Listed below are the distance to the site's neighbours and change in volume per atom of 7 point defects in crystals that contain cadmium. All values were obtained from calculations with PET-OMat-S in UPET.

```
crystal,crystal structure,defect,mean distance to neighbours (Å),change in volume (%)
Mg4CdO5,I-4m2,20% N,2.1087,2.744
CdSnSb2,I-42d,"25% In, +0.75% biaxial strain in the (001) plane",2.8538,-0.343
Zn2CdSe3,P3m1,"Al-doped, cell of 24 atoms",2.4781,1.091
Mg2ZnCd3Te6,C222,16.7% Sb,2.7815,0.047
Cd6Te2SeS3,P31m,"As-doped, cell of 36 atoms",2.6112,0.769
Cd3TeO6,P2_1/c,4.17% N,2.0030,0.228
Zn3CdO4,Amm2,16.7% Cu,2.0344,-0.359
```

In this set of crystals, the distance to the site's neighbours shows no clear dependence on the change in volume per atom.